Crystals of space group P31m: volume per atom and density

The table below lists the volume per atom and density of 10 crystals of space group P31m, calculated with MACE-MPA-0 in MACE. Mean atomic masses were obtained from the formulas, not from the calculations.

```
crystal	volume per atom (Å³)	density (g/cm³)	mean atomic mass (u)
Al2Ga3InAs6	24.592	4.66	69
Al5GaAs6	23.556	3.84	55
Mg3Si2GeP6	22.142	2.42	32
Cr3Ag2TeSe5S	19.713	6.50	77
YSc3Ga3In2P9	19.148	4.54	52
In6PN5	17.367	6.29	66
Li4CS6O	16.748	2.05	21
Mg3Si2GeP3N3	15.805	2.95	28
Hf3W2MoC3N3	11.261	13.24	90
ScIn2B3N6	10.278	5.26	33
```

No clear connection between mean atomic mass and volume per atom appears in these data.